The data set covers 10 crystals of space group R3m. Their shear modulus, volume per atom and band gap are computed values, from PBE calculations run in the unnamed plane-wave code.

| crystal | shear modulus (GPa) | volume per atom (Å³) | band gap (eV) |
|---|---|---|---|
| B4P3N | 132.2 | 10.4 | 0.92 |
| MgZnSe2 | 20.2 | 25.2 | 1.55 |
| MgSnN2 | 54.4 | 14.5 | 0.00 |
| NbAu3SeS3 | 18.5 | 27.0 | 0.43 |
| CuAg3SO | 2.6 | 20.6 | 0.62 |
| Be3HgTe2S2 | 31.3 | 21.5 | 0.84 |
| HfAlWC | 70.6 | 15.0 | 0.00 |
| Cd2TeSe | 14.0 | 32.9 | 0.17 |
| Sn4Te3S5 | 10.2 | 28.5 | 0.00 |
| Sc3AlInN5 | 119.3 | 11.2 | 0.93 |

The values of shear modulus span from 2.6 GPa (CuAg3SO) up to 132.2 GPa (B4P3N). Crystals with a larger volume per atom generally have a lower shear modulus, although the pattern is not without exceptions. NbAu3SeS3 and CuAg3SO go against this tendency. The volume per atom of NbAu3SeS3 is larger (27.0 Å³ compared with 20.6 Å³), but its shear modulus, at 18.5 GPa, is higher than the 2.6 GPa of CuAg3SO. The 3 crystals that contain nitrogen have a mean shear modulus of 102.0 GPa. For the remaining entries the mean is 23.9 GPa.